Results for oxygen interstitials: defect formation energy and maximum shift of a host atom

The table below lists the defect formation energy and maximum shift of a host atom I have calculated so far for 18 oxygen interstitials, using SevenNet-l3i5 in SevenNet 0.13.0.

```
crystal,crystal structure,defect,defect formation energy (eV),max. shift of a host atom (Å)
SiGe2Sn,R3m,"O interstitial, cell of 33 atoms",-1.996,0.489
Ba2ZrTiO6,Fm-3m,"O interstitial, cell of 31 atoms",1.567,0.795
ZrO2,P4_2/nmc,"O interstitial, cell of 25 atoms",1.730,1.167
Rb2PtI6,Fm-3m,"O interstitial, cell of 37 atoms",1.945,0.084
Mg3P2,P-3m1,"O interstitial, cell of 31 atoms",-2.406,0.570
MgZn2O3,P3m1,"O interstitial, cell of 37 atoms",1.670,0.741
Cs4TiGeCl12,R-3m,"O interstitial, cell of 37 atoms",0.441,1.101
ScSe,NiAs type,"O interstitial, cell of 37 atoms",-3.372,0.559
Au,fcc,"O interstitial, cell of 28 atoms",0.755,0.282
Sb4Te3Se3,Pm,"O interstitial, cell of 31 atoms",-0.973,0.557
ScAlIn3N5,R3m,"O interstitial, cell of 31 atoms",-0.835,0.667
HfRuP,P-62m,"O interstitial, cell of 28 atoms",-0.704,0.799
Ba2CuHgO4,P4/mmm,"O interstitial, cell of 33 atoms",0.412,0.216
Ba2HfTiO6,Amm2,"O interstitial, cell of 31 atoms",1.213,0.769
CdTe,zinc blende,"O interstitial, cell of 33 atoms",-0.204,0.801
BaB6,R-3m,"O interstitial, +3% biaxial strain in the (111) plane, cell of 29 atoms",-1.441,0.396
CeO2,fluorite,"O interstitial, cell of 25 atoms",7.148,0.191
AuPd,R-3m,"O interstitial, +1% biaxial strain in the (0001) plane, cell of 33 atoms",0.484,0.295
```

As far as these results go, there is no clear link between maximum shift of a host atom and defect formation energy. The 3 crystals that contain titanium have a mean maximum shift of a host atom of 0.888 Å, while the others average 0.521 Å. Among these results, the O interstitial in Rb2PtI6 has the smallest maximum shift of a host atom (0.084 Å) and the O interstitial in ZrO2 the largest maximum shift of a host atom (1.167 Å). All defects I consider are neutral. Their energies refer to atoms exchanged with the pure elements.